In this section we look at 12 crystals that contain nitrogen, whose elastic constant C33 and volume per atom were calculated with PBEsol in the unnamed plane-wave code and are given in the table below.

| crystal | structure | C33 (GPa) | volume per atom (Å³) |
|---|---|---|---|
| TiNb4CN4 | P3m1 | 800 | 10.6 |
| ZrMoN2 | P-3m1 | 714 | 10.8 |
| TaCrN2 | I4mm | 169 | 10.9 |
| Ga2InN3 | P6_3mc | 335 | 12.7 |
| CdGeN2 | R-3m | 245 | 15.9 |
| MgSnN2 | P3m1 | 198 | 14.0 |
| Th2SeN2 | I4/mmm | 125 | 19.8 |
| Sc2Ga2As3N | I4/mmm | 195 | 17.4 |
| B2AsN | P3m1 | 585 | 9.6 |
| Ti2NbCN2 | I4/mmm | 686 | 9.9 |
| Ga6AsPN4 | P3m1 | 259 | 14.3 |
| AlIn3P3N | P3m1 | 156 | 21.5 |

The volume per atom ranges from 9.6 Å³ for B2AsN up to 21.5 Å³ for AlIn3P3N. The table suggests that the elastic constant C33 generally runs against the volume per atom: crystals whose volume per atom is larger mostly have an elastic constant C33 that is lower. The tendency does not hold for CdGeN2 and TaCrN2. With a larger volume per atom (15.9 Å³ against 10.9 Å³), CdGeN2 still has a higher elastic constant C33 (245 GPa against 169 GPa). The crystals ZrMoN2 and TaCrN2 have nearly the same volume per atom, 10.8 Å³ and 10.9 Å³, yet their elastic constant C33 differs clearly, at 714 GPa for ZrMoN2 and 169 GPa for TaCrN2.